Layer spacing, interlayer binding energy and mean nearest-neighbour distance: results for sheets that contain tellurium

Calculations with PET-MAD-S 1.6+D3(BJ) in UPET gave layer spacing, interlayer binding energy and mean nearest-neighbour distance for 11 sheets that contain tellurium, as tabulated below.

\begin{tabular}{lrrrr}
\hline
crystal & form & layer spacing (Å) & binding energy of the two layers (J/m²) & mean nearest-neighbour distance (Å) \\
\hline
MoTeSe & parallel, Se over a hollow & 6.72 & 0.43 & 2.60 \\
InTe & turned 180°, Te over In & 8.89 & 0.29 & 2.81 \\
BiSbTeSe2 & parallel, Se over Sb & 10.03 & 0.32 & 2.89 \\
BiSbTe3 & turned 180°, Te over a deeper Te & 10.63 & 0.31 & 3.05 \\
ScSbTe3 & turned 180°, Te over Sb & 10.36 & 0.39 & 2.93 \\
Sc2Te2Se & turned 180°, Te over Se & 10.56 & 0.22 & 2.78 \\
WTeSe & turned 180°, Te over a hollow & 6.84 & 0.43 & 2.60 \\
Sb2TeSe2 & turned 180°, Se over Sb & 9.93 & 0.35 & 2.90 \\
ScSbTeSe2 & parallel, Te over a deeper Se & 9.69 & 0.44 & 2.81 \\
GaInTe2 & parallel, Te over a hollow & 8.62 & 0.27 & 2.68 \\
Ga2TeSe & turned 180°, Se over Ga & 8.23 & 0.29 & 2.50 \\
\hline
\end{tabular}

Layer spacing generally follows mean nearest-neighbour distance: crystals whose mean nearest-neighbour distance is larger mostly have a larger layer spacing. Sb2TeSe2 and Sc2Te2Se run against this tendency. Sb2TeSe2 has the larger mean nearest-neighbour distance, 2.90 Å against 2.78 Å, yet its layer spacing is smaller: 9.93 Å against 10.56 Å.